# Calculated values of volume per atom and density for crystals of three elements

I computed the volume per atom and density of 11 crystals of three elements at the PBE level with VASP, and the table below summarizes the values. Note on the mean atomic mass: it follows from the formula and does not depend on the calculations.

```
crystal    structure  volume per atom (Å³)  density (g/cm³)  mean atomic mass (u)
TaHO3           R-3c                 9.146              8.3                 45.99
Co4SnP         P-6m2                12.187              8.8                 64.24
MnBiO3          P4mm                12.610              8.2                 62.38
NiAuSi2       Pmn2_1                15.106              8.6                 77.96
NiPtGe2       Pmc2_1                15.303             10.8                 99.76
HfSn5C6         P31m                16.433              7.1                 70.34
Ta2AsP          Pmm2                16.788             11.6                116.95
Cu2GeS3           Cc                18.902              4.3                 49.32
Si4Sn3C           Pm                23.427              4.3                 60.06
Rb2SnO2   P2_12_12_1                25.875              4.1                 64.33
Li3SbTe4        Pmm2                33.032              4.1                 81.62
```

Of the crystals in the table, Li3SbTe4 has the largest volume per atom (33.032 Å³) and TaHO3 the smallest (9.146 Å³). As a rule, though with some exceptions, I find a lower density for crystals whose volume per atom is larger.

The tendency does not hold for Ta2AsP and TaHO3. The volume per atom of Ta2AsP is larger (16.788 Å³, against 9.146 Å³ for TaHO3). Its density is higher (11.6 g/cm³, against 8.3 g/cm³). Even with a larger volume per atom, Ta2AsP is denser than TaHO3. The reason is the mean atomic mass, which is 116.95 u for Ta2AsP and 45.99 u for TaHO3.